## Crystals that contain sodium: effective hole mass and minimum direct gap

The table lists 15 crystals that contain sodium with their effective hole mass and minimum direct gap. All values were calculated with PBEsol in the unnamed plane-wave code.

| crystal | structure | hole mass (mₑ) | minimum direct gap (eV) |
|---|---|---|---|
| Na2MoO4 | spinel | 6.3 | 4.468 |
| Na2WO4 | spinel | 4.6 | 4.979 |
| Na2CrO4 | Cmcm | 3.4 | 2.824 |
| NaLi3H8N4 | C2 | 2.8 | 2.721 |
| NaCuH2O2 | C2 | 2.7 | 2.270 |
| NaHf2BiO6 | R3 | 2.5 | 3.262 |
| Na2TeO3 | Pma2 | 1.8 | 3.178 |
| Na3V6N11 | P4bm | 1.7 | 1.186 |
| NaLiS2 | P3m1 | 1.4 | 1.105 |
| Na2La2Zr3O10 | I4/mmm | 1.4 | 3.275 |
| BaNa2SiS4 | I-42m | 1.2 | 2.837 |
| Na2GaInS4 | I-4 | 0.6 | 2.229 |
| NaScZn4N4 | P2/m | 0.3 | 0.865 |
| NaGa2AgTe4 | I-4 | 0.2 | 0.716 |
| NaBiS2 | I4_1/amd | 0.1 | 0.905 |

The largest value of the minimum direct gap is 4.979 eV, for Na2WO4. The smallest is 0.716 eV, for NaGa2AgTe4. In most cases, the crystal with the larger effective hole mass also has the larger minimum direct gap. Some pairs break this pattern.

NaLi3H8N4 and Na2La2Zr3O10 go against this tendency. NaLi3H8N4 has the larger effective hole mass of the two (2.8 mₑ against 1.4 mₑ). Yet its minimum direct gap is smaller (2.721 eV against 3.275 eV). Among the crystals, 7 contain oxygen. Their mean minimum direct gap is 3.465 eV, against 1.571 eV for the rest.